Crystals of 5 elements: Poisson's ratio, bulk modulus and elastic constant C33

The table below lists 9 crystals of 5 elements with their Poisson's ratio, bulk modulus and elastic constant C33, all calculated with SevenNet-0 in SevenNet.

```
crystal            Poisson's ratio  bulk modulus (GPa)  C33 (GPa)
CsKGeH6O6 (R3)              0.3835                24.2       25.6
CuAgHgSnTe4 (I-4)           0.3990                40.4       45.4
RbHgCO3F (P-6m2)            0.3642                49.3       66.1
ZnCdSiGeO6 (R3)             0.3317               117.7      127.9
LaScAlBiO6 (R3)             0.3393               123.7      169.7
AlInGeSnO6 (R3)             0.3506               126.6      142.5
LuScAlInO6 (R3)             0.2913               131.3      198.2
MgZrCdGeO6 (R3)             0.3025               164.7      240.6
YTaSiGeO8 (I-4m2)           0.3335               181.9      420.1
```

For the bulk modulus, the range runs from 24.2 GPa for CsKGeH6O6 up to 181.9 GPa for YTaSiGeO8. Broadly speaking, the crystals whose elastic constant C33 is higher are also the ones whose bulk modulus is higher. For LaScAlBiO6 against AlInGeSnO6 it works the other way: the higher elastic constant C33 belongs to LaScAlBiO6 (169.7 GPa against 142.5 GPa), but the bulk modulus of LaScAlBiO6 is lower (123.7 GPa against 126.6 GPa).